The following 18 crystals of four elements were calculated with PBE. The program was VASP 6.6.1. The table shows their formation energy and maximum atomic spin moment. One column differs in kind. The mean atomic mass follows from the formula and is not a calculated result.

```
crystal       structure  mean atomic mass (u)  formation energy (eV/atom)  max. spin moment of an atom (μB)
Ti4FeSiB         Cmc2_1                 40.89                       −0.39                              0.71
MnGa2Ni3W2        Pn-3m                 92.27                        0.01                              0.93
CoNi2Pt3Si3        P3m1                 93.98                       −0.27                              1.87
MgZn3Cu2O6           R3                 36.96                       −1.26                              0.59
Al2CoNi2Pt         P4mm                 70.89                       −0.44                              1.23
Ti2AlRuO6            R3                 31.98                       −2.43                              0.47
GaInCuO4           Imma                 44.58                       −1.26                              0.59
CoNiRh5B3            Cm                 66.46                       −0.24                              1.38
ZrTiFeCo3         P-3m1                 61.96                       −0.30                              1.92
CaLu2In7Ni2        R-3m                109.26                       −0.22                              0.00
FeNi2W3B          Fd-3m                105.08                       −0.04                              1.59
NaNdZr2O6         Fm-3m                 44.57                       −2.98                              3.00
CrFeAs2P6          C2/c                 44.35                       −0.20                              1.70
TaNb2FeC2      P6_3/mmc                 74.44                       −0.29                              1.90
La6Zn4Co12Pd      Im-3m                 82.98                       −0.08                              1.02
MnCr4B2As        I4/mcm                 44.93                       −0.30                              1.77
TiMnHg2O6        P4/mmm                 60.00                       −1.29                              2.59
MnAlInCo           Imma                 63.92                        0.02                              2.59
```

Crystals with a higher mean atomic mass tend to have a higher formation energy as well. The rule is not strict. Not every pair follows this. Al2CoNi2Pt has a mean atomic mass of 70.89 u, and CrFeAs2P6 one of 44.35 u. The formation energy of Al2CoNi2Pt is lower, however, at −0.44 eV/atom compared with −0.20 eV/atom. The same holds for CoNi2Pt3Si3 and MnAlInCo. The mean atomic mass of CoNi2Pt3Si3 is 93.98 u, and that of MnAlInCo is 63.92 u. Thus CoNi2Pt3Si3 has the higher mean atomic mass. Its formation energy of −0.27 eV/atom is nevertheless lower than the 0.02 eV/atom of MnAlInCo. We may divide the table into two groups. The 5 crystals that contain oxygen have a mean formation energy of −1.84 eV/atom. The others have one of −0.21 eV/atom.